### Band gap and effective electron mass of crystals of three elements

Here are calculated values for 10 crystals of three elements, covering band gap and effective electron mass, obtained with PBE using FLEUR. The geometries used here come from an earlier relaxation with PBEsol. The mean atomic mass does not depend on the calculations at all, as it is fixed by the formula.

\begin{tabular}{lrrrr}
\hline
crystal & structure & mean atomic mass (u) & band gap (eV) & electron mass (mₑ) \\
\hline
CaBrCl & P2/m & 52 & 4.826 & 0.713 \\
SnTeO4 & Cmmm & 52 & 0.633 & 0.435 \\
B3PN2 & I-4m2 & 15 & 1.266 & 0.424 \\
MgSn2Br6 & P-31m & 82 & 1.654 & 0.340 \\
ZnSiN2 & P3m1 & 30 & 0.782 & 0.238 \\
MgZnSe2 & R-3m & 62 & 0.361 & 0.219 \\
LaIn2N3 & P-3m1 & 68 & 0.394 & 0.142 \\
MgZnTe2 & P-4m2 & 86 & 1.627 & 0.135 \\
YIn2N3 & P-3m1 & 60 & 0.977 & 0.135 \\
LiSbTe2 & P-3m1 & 96 & 0.594 & 0.133 \\
\hline
\end{tabular}

On the whole, a larger effective electron mass goes along with a lower mean atomic mass in this set. This does not hold for MgSn2Br6 and YIn2N3: the effective electron mass of MgSn2Br6 is larger (0.340 mₑ compared with 0.135 mₑ), but its mean atomic mass is higher, 82 u against 60 u.

YIn2N3 and LiSbTe2 have nearly the same effective electron mass (0.135 mₑ and 0.133 mₑ), yet their mean atomic mass differs clearly, at 60 u and 96 u. Of all the entries, CaBrCl shows the largest effective electron mass (0.713 mₑ) and LiSbTe2 the smallest (0.133 mₑ).